### Crystals of space group Im-3: calculated density and lattice parameter a

Calculated values only: density and lattice parameter a of 11 crystals of space group Im-3, obtained with Quantum ESPRESSO at the PBEsol level. The mean atomic mass is not a calculated result. It follows directly from the formula.

| crystal | mean atomic mass (u) | density (g/cm³) | a (Å) |
|---|---|---|---|
| NiSb3 | 106.0 | 7.4 | 9.110 |
| NiP3 | 37.9 | 4.3 | 7.738 |
| MnAl12 | 29.1 | 3.1 | 7.418 |
| Ca3Hf4SnO12 | 57.2 | 7.3 | 8.033 |
| SrMn7O12 | 33.2 | 5.5 | 7.355 |
| SrCu7O12 | 36.2 | 6.3 | 7.252 |
| LaFe4P12 | 43.2 | 5.3 | 7.741 |
| Ti4Zn3SnO12 | 34.9 | 5.6 | 7.461 |
| CaTi4Cu3O12 | 30.7 | 5.1 | 7.364 |
| Ag12W | 113.7 | 11.0 | 7.652 |
| NiAs3 | 70.9 | 6.6 | 8.298 |

At 11.0 g/cm³, the density of Ag12W is the highest in the set, while MnAl12 sits at the bottom with 3.1 g/cm³. Sorting by density puts the crystals roughly, but not strictly, in order of rising mean atomic mass. Not every pair fits. SrMn7O12 has 5.5 g/cm³ for the density and NiP3 has 4.3 g/cm³, but the mean atomic mass of SrMn7O12 (33.2 u) is lower than that of NiP3 (37.9 u). More room per atom (14.5 Å³ against 9.9 Å³) makes NiP3 less dense than SrMn7O12, even though its atoms are heavier. That follows from density being mean atomic mass divided by volume per atom. Compare SrCu7O12 with LaFe4P12 as well. The density of SrCu7O12 is higher (6.3 g/cm³ vs 5.3 g/cm³), while the mean atomic mass of SrCu7O12 is lower (36.2 u vs 43.2 u). LaFe4P12 is less dense than SrCu7O12 although its atoms are heavier. They take up more room: 13.6 Å³ per atom against 9.5 Å³. Since density is mean atomic mass over volume per atom, that accounts for it. With densities of 7.4 g/cm³ and 7.3 g/cm³, NiSb3 and Ca3Hf4SnO12 are close, but their mean atomic masses of 106.0 u and 57.2 u are not.